For 10 point defects in crystals that contain tellurium, the maximum shift of a host atom, outward shift of the neighbours and maximum gap near the Fermi level were calculated with VASP at the r2SCAN+rVV10 level and are given in the table.

| crystal | crystal structure | defect | max. shift of a host atom (Å) | mean outward shift of neighbours (Å) | max. gap near the Fermi level (eV) |
|---|---|---|---|---|---|
| WMo3Te6Se2 | Pm | Se-on-Te antisite (site 1 of 6), cell of 24 atoms | 0.1 | -0.05 | 0.868 |
| W2Te2SeS | P3m1 | S-on-Te antisite (site 1 of 2), cell of 24 atoms | 0.1 | -0.06 | 0.447 |
| MoTeSe | P6_3mc | Te vacancy, cell of 23 atoms | 0.1 | -0.07 | 0.262 |
| WMo3Te8 | Imm2 | Te vacancy (site 4 of 4), cell of 23 atoms | 0.1 | -0.10 | 0.311 |
| ScGe2SbTe5 | P3m1 | Te vacancy (next to 3 Sb), cell of 35 atoms | 0.1 | -0.13 | 0.216 |
| Mo4Te5Se3 | Pm | Te vacancy (site 5 of 5), cell of 23 atoms | 0.2 | -0.08 | 0.295 |
| ZrPtTeS3 | P3m1 | S-on-Te antisite, cell of 24 atoms | 0.2 | -0.05 | 0.402 |
| GeBiSbTe4 | R3m | Te vacancy (next to 3 Ge and 3 Sb), cell of 27 atoms | 0.2 | -0.07 | 0.332 |
| Ge2Sb2Te5 | P-3m1 | Ge vacancy, cell of 35 atoms | 0.3 | -0.01 | 0.485 |
| GeBi3SbTe7 | P3m1 | Te vacancy (site 3 of 7), cell of 35 atoms | 0.3 | -0.16 | 0.233 |

- Crystals with a larger outward shift of the neighbours mostly also have a larger maximum gap near the Fermi level.
- This does not hold for the Te vacancy in MoTeSe and the Te vacancy in WMo3Te8: the Te vacancy in MoTeSe has the larger outward shift of the neighbours of the two, -0.07 Å compared with -0.10 Å, while its maximum gap near the Fermi level of 0.262 eV is smaller than the 0.311 eV of the Te vacancy in WMo3Te8.
- The 3 crystals that contain tungsten have a mean maximum gap near the Fermi level of 0.542 eV. For the others, the mean is 0.318 eV.